## Calculated mean nearest-neighbour distance and density for crystals of space group P3m1 that contain copper

Below are mean nearest-neighbour distance and density of 14 crystals of space group P3m1 that contain copper. None of the values is measured. They were computed in MACE with MACE-MPA-0. Mean atomic mass is derived from the formula. It is not an output of the calculations.

| crystal | mean atomic mass (u) | mean nearest-neighbour distance (Å) | density (g/cm³) |
|---|---|---|---|
| In2Cu2Ag2Au3 | 129.3 | 2.7580 | 12.2 |
| In2CuAu6Pd | 158.1 | 2.7072 | 12.9 |
| TiCu | 55.7 | 2.6585 | 6.3 |
| InCu | 89.2 | 2.6215 | 7.8 |
| TaCo2Cu | 90.6 | 2.5149 | 11.4 |
| AlCoCu | 49.8 | 2.4767 | 6.8 |
| CoCu | 61.2 | 2.4752 | 8.9 |
| AlNiCu | 49.7 | 2.4705 | 6.6 |
| GaCuSe2 | 72.8 | 2.4184 | 5.3 |
| FeCuSe2 | 69.3 | 2.3870 | 5.4 |
| InCuO2 | 52.6 | 2.0778 | 6.0 |
| MgZnCuO3 | 33.5 | 1.9837 | 4.6 |
| GaCuO2 | 41.3 | 1.9111 | 5.4 |
| AlCuO2 | 30.6 | 1.8310 | 4.4 |

No crystal here exceeds In2CuAu6Pd in density, at 12.9 g/cm³. None falls below AlCuO2, at 4.4 g/cm³. Sorting by density roughly sorts by mean nearest-neighbour distance too. The crystals with a higher density mostly show a larger mean nearest-neighbour distance. Compare CoCu with TiCu. The density of CoCu is higher, at 8.9 g/cm³ against 6.3 g/cm³. The mean nearest-neighbour distance of CoCu is smaller, at 2.4752 Å against 2.6585 Å. This breaks the trend. Down one group: AlCuO2 4.4 g/cm³, GaCuO2 5.4 g/cm³, InCuO2 6.0 g/cm³. The density rises at each step. Of the crystals listed, 4 contain oxygen. On average, their density is 5.1 g/cm³. For the others it is 8.4 g/cm³.